Data on density of states near the Fermi level and work function for films with (311) faces

For each of 7 films with (311) faces, the table gives density of states near the Fermi level and work function. The values come from calculations with PBE, carried out in VASP. The crystal structures were relaxed beforehand with PBEsol.

| crystal | crystal structure | film | DOS within 0.2 eV of the Fermi level (states/eV per atom) | work function (eV) |
|---|---|---|---|---|
| Cu(311) | fcc | 9.7 Å | 0.32 | 4.495 |
| Al2Pt(311) | antifluorite | 10.7 Å | 0.47 | 4.364 |
| Cs2Sr9(311) | – | 8 Å, Cs at the surface | 1.35 | 2.069 |
| PtRh4(311) | – | 11 Å, Pt at the surface | 1.37 | 5.304 |
| Rh(311) | fcc | 17.1 Å | 1.48 | 4.832 |
| Sr(311) | – | 8 Å, Sr at the surface | 1.50 | 2.482 |
| Rh4Ru(311) | – | 11 Å, Ru at the surface | 1.55 | 4.694 |

A relation between work function and density of states near the Fermi level cannot be made out from these values.